Ionisation energy, surface energy and band gap of films that contain barium

For 14 films that contain barium, the ionisation energy, surface energy and band gap were calculated with PBE using SIESTA 5.4.2, and the results are collected in the table below.

```
crystal	crystal structure	film	ionisation energy (eV)	surface energy (J/m²)	band gap (eV)
BaWO4(110)	I4_1/amd	8.5 Å	6.62	0.46	4.2
BaI2(001)	Pnma	10.8 Å	6.59	0.11	4.4
BaCl2(010)	Pnma	9.4 Å	6.44	0.32	5.4
BaTa2O6(100)	Pbam	12.2 Å	5.57	0.77	2.5
Ba2YTaO6(110)	Fm-3m	9.0 Å	4.92	1.38	2.5
Ba2LaTaO6(010)	C2/m	12.1 Å	4.52	1.08	2.7
BaHCl(100)	P4/nmm	11.1 Å	4.47	0.49	3.9
BaZn2As2(101)	I4/mmm	11.7 Å	4.27	0.64	0.6
BaGa2As2(010)	P2_1/c	15.2 Å	3.97	0.78	0.6
BaAg2S2(11-20)	P-3m1	8.8 Å	3.89	0.50	1.3
BaCd2As2(10-11)	P-3m1	10.6 Å	3.51	0.39	0.7
Ba2SnO4(001)	I4/mmm	6.6 Å	3.14	0.60	2.4
BaSnO2(010)	P2_1/c	10.9 Å	3.12	0.27	2.2
BaSrCuO3(010)	Imm2	8.1 Å	2.96	0.87	0.5
```

On the whole, the band gap is larger where the ionisation energy is higher. Compare BaZn2As2(101) with Ba2SnO4(001): BaZn2As2(101) has the higher ionisation energy (4.27 eV against 3.14 eV) but the smaller band gap (0.6 eV against 2.4 eV). Another pair that breaks the pattern is BaGa2As2(010) and BaSnO2(010). Although BaGa2As2(010) has the higher ionisation energy, at 3.97 eV compared with 3.12 eV, its band gap of 0.6 eV is smaller than that of BaSnO2(010), which is 2.2 eV.